## Crystals of four elements: Young's modulus, density and maximum zone-centre phonon frequency without LO shift

This table lists the Young's modulus, density and maximum zone-centre phonon frequency without LO shift of 13 crystals of four elements, which I calculated with PET-OMAD-S in UPET. Unlike the other columns, the mean atomic mass needs no calculation beyond the formula.

| crystal | mean atomic mass (u) | Young's modulus (GPa) | density (g/cm³) | max. phonon at Γ, no LO shift (cm⁻¹) |
|---|---|---|---|---|
| Ga2In3Sb4N (R3m) | 98.50 | 45.1 | 5.9 | 566 |
| GaIn3Sb3P (Pmm2) | 101.30 | 57.4 | 5.5 | 279 |
| MgZn2CdS4 (Pm) | 49.46 | 61.6 | 3.8 | 370 |
| CaPb3Se2S2 (R-3m) | 110.47 | 67.0 | 6.9 | 229 |
| AlIn2AsP2 (P3m1) | 65.58 | 79.3 | 4.4 | 414 |
| Ga2In3As2P3 (Imm2) | 72.67 | 81.3 | 5.0 | 337 |
| Al2Ga2InAs5 (I-4m2) | 68.28 | 83.5 | 4.8 | 369 |
| AlGa2As2P (Cm) | 57.87 | 96.8 | 4.4 | 410 |
| HfTi3Si2Ge2 (Pmm2) | 65.44 | 110.3 | 6.9 | 353 |
| NbSi3Ge2C2 (Cm) | 43.31 | 190.0 | 5.0 | 937 |
| ZrHfTi2Si4 (Pm) | 59.72 | 227.3 | 6.3 | 425 |
| Nb3AlPtMo3 (R3) | 98.58 | 244.5 | 10.3 | 313 |
| TiNbWSi6 (P2) | 54.79 | 297.5 | 6.6 | 401 |

In this table NbSi3Ge2C2 reaches the highest maximum zone-centre phonon frequency without LO shift, 937 cm⁻¹, while CaPb3Se2S2 has the lowest maximum zone-centre phonon frequency without LO shift, 229 cm⁻¹. Crystals with a higher mean atomic mass mostly have a lower maximum zone-centre phonon frequency without LO shift. Compare Ga2In3Sb4N with MgZn2CdS4. With 98.50 u against 49.46 u, Ga2In3Sb4N has a higher mean atomic mass, yet its maximum zone-centre phonon frequency without LO shift of 566 cm⁻¹ is higher than the 370 cm⁻¹ of MgZn2CdS4. The 3 crystals that contain niobium have a mean maximum zone-centre phonon frequency without LO shift of 550 cm⁻¹, the others one of 375 cm⁻¹.

These results do not establish that all of the crystals can be produced. Some of them have so far only been described on paper.